Maximum zone-centre phonon frequency without LO shift, lattice parameter a and formation energy of crystals with the rock-salt structure

This record gives calculated maximum zone-centre phonon frequency without LO shift, lattice parameter a and formation energy for 7 crystals with the rock-salt structure. The calculations were run in VASP 6.6.1 with r2SCAN+rVV10.

| crystal | max. phonon at Γ, no LO shift (cm⁻¹) | a (Å) | formation energy (eV/atom) |
|---|---|---|---|
| TiN | 531.1 | 4.232 | -2.06 |
| NbN | 390.5 | 4.403 | -1.08 |
| HfC | 426.8 | 4.628 | -1.19 |
| InN | 296.6 | 4.646 | -0.04 |
| ZrC | 411.0 | 4.706 | -1.08 |
| SnSb | 78.8 | 6.112 | 0.00 |
| PbTe | 41.4 | 6.491 | -0.51 |

Crystals with a higher formation energy generally had a lower maximum zone-centre phonon frequency without LO shift. The trend did not hold for InN compared with PbTe. Although InN had the higher formation energy (-0.04 eV/atom versus -0.51 eV/atom), its maximum zone-centre phonon frequency without LO shift (296.6 cm⁻¹) was higher than that of PbTe (41.4 cm⁻¹).